### Crystals of four elements: elastic constant C13 and minimum optical phonon frequency

Here we look at 7 crystals of four elements. For each one, the elastic constant C13 and minimum optical phonon frequency were calculated with PET-OMat-S+D3(BJ), using UPET.

| crystal | structure | C13 (GPa) | min. optical phonon at Γ (cm⁻¹) |
|---|---|---|---|
| Al4SeC2S | I-4 | 87 | 159.5 |
| Y2ScInN4 | R3m | 88 | 92.2 |
| Y2Sc2InN5 | R3m | 91 | 86.5 |
| MgZn4Se4S | R3m | 37 | 33.1 |
| ZnHg2SeS2 | P3m1 | 42 | 23.0 |
| TlAgHg2Te4 | I-42m | 34 | 19.7 |
| In8Te3Se3S2 | P3m1 | 14 | 11.4 |

As a rule, crystals with a higher elastic constant C13 also have a higher minimum optical phonon frequency, though there are exceptions. Compare Y2Sc2InN5 with Al4SeC2S. Although Y2Sc2InN5 has the higher elastic constant C13 of the two (91 GPa and 87 GPa), its minimum optical phonon frequency of 86.5 cm⁻¹ is lower than the 159.5 cm⁻¹ of Al4SeC2S. Although Al4SeC2S and Y2ScInN4 are almost level in elastic constant C13 (87 GPa against 88 GPa), the minimum optical phonon frequency of Al4SeC2S is 159.5 cm⁻¹ and that of Y2ScInN4 is 92.2 cm⁻¹. The elastic constant C13 ranges from 14 GPa for In8Te3Se3S2 up to 91 GPa for Y2Sc2InN5.